For 14 point defects in crystals that contain ruthenium, maximum shift of a host atom and outward shift of the neighbours were calculated with SevenNet-0 using SevenNet. The results are tabulated below.

```
crystal      crystal structure                                                               defect  max. shift of a host atom (Å)  mean outward shift of neighbours (Å)
PtRu                   WC type                                  Ru-on-Pt antisite, cell of 36 atoms                          0.050                                 -0.02
Al6Co3NiRu2               Pmmm     Al vacancy (next to 6 Al, 4 Co, 2 Ni and 2 Ru), cell of 23 atoms                          0.086                                 -0.02
Mg2Ga3Ru                  R-3m                                         Mg vacancy, cell of 23 atoms                          0.178                                 -0.02
NbRu3               Cu3Au type                                  Nb-on-Ru antisite, cell of 32 atoms                          0.138                                  0.04
RhRu3                    P-6m2                                  Ru-on-Rh antisite, cell of 36 atoms                          0.065                                 -0.01
Sr2ZrRuO6                 I4/m                                         Sr vacancy, cell of 29 atoms                          0.251                                  0.06
Al2NiRu                 P4/mmm  Ni vacancy, −3% biaxial strain in the (001) plane, cell of 31 atoms                          0.037                                 -0.03
MnBe4Ru                 P6_3mc                                  Ru-on-Mn antisite, cell of 36 atoms                          0.038                                  0.00
RuAs2                     Pnnm                                  As-on-Ru antisite, cell of 24 atoms                          0.217                                  0.16
TiRuO4                 P-42_1m                                         Ru vacancy, cell of 23 atoms                          0.261                                  0.14
Al3CuRu2                P4/mmm                                  Al-on-Cu antisite, cell of 24 atoms                          0.247                                  0.02
ThRu2B2                   Fddd                                         Th vacancy, cell of 29 atoms                          0.139                                  0.00
RuSi                     P2_13                                         Ru vacancy, cell of 31 atoms                          0.081                                 -0.02
RuOsAs4                   P2/m           As vacancy (next to 1 As, 1 Os and 2 Ru), cell of 23 atoms                          0.172                                  0.12
```

The outward shift of the neighbours is largest for the As-on-Ru antisite in RuAs2, at 0.16 Å, and smallest for the Ni vacancy in Al2NiRu, at -0.03 Å. In most cases, the maximum shift of a host atom increases as the outward shift of the neighbours does. Against this tendency, the Ru-on-Mn antisite in MnBe4Ru has a larger outward shift of the neighbours than the Al vacancy in Al6Co3NiRu2 (0.00 Å against -0.02 Å) and still a smaller maximum shift of a host atom (0.038 Å against 0.086 Å). The tendency also fails for the Nb-on-Ru antisite in NbRu3 and the Mg vacancy in Mg2Ga3Ru. With outward shift of the neighbours values of 0.04 Å and -0.02 Å, the Nb-on-Ru antisite in NbRu3 has the larger outward shift of the neighbours, yet its maximum shift of a host atom, 0.138 Å, is smaller than that of the Mg vacancy in Mg2Ga3Ru, 0.178 Å.